## Properties of crystals of three elements: density, formation energy and effective hole mass

This table collects calculated density, formation energy and effective hole mass for 8 crystals of three elements. All values come from PBE calculations carried out in VASP 6.6.1.

| crystal | structure | density (g/cm³) | formation energy (eV/atom) | hole mass (mₑ) |
|---|---|---|---|---|
| Rb4PbCl6 | R-3c | 3.23 | −1.78 | 3.3 |
| CuCrO2 | R-3m | 5.45 | −1.44 | 2.7 |
| GaFe3O6 | R3 | 5.44 | −1.38 | 1.8 |
| GaAl3N4 | Pm | 3.93 | −1.17 | 0.7 |
| ScInN2 | P-3m1 | 6.35 | −0.79 | 0.4 |
| Tl6SeO6 | R-3 | 9.23 | −0.64 | 1.2 |
| TlGeI3 | Cmcm | 5.69 | −0.57 | 0.5 |
| GaInN2 | Pmc2_1 | 6.40 | −0.16 | 0.1 |

On the whole, the effective hole mass is smaller where the formation energy is higher. One exception is Tl6SeO6: its formation energy of −0.64 eV/atom is higher than the −1.17 eV/atom of GaAl3N4, but its effective hole mass, 1.2 mₑ, is larger than that of GaAl3N4, 0.7 mₑ.

A mean effective hole mass of 0.4 mₑ is found for the 3 crystals that contain nitrogen, and one of 1.9 mₑ for the remainder. The effective hole mass ranges from 0.1 mₑ for GaInN2 to 3.3 mₑ for Rb4PbCl6.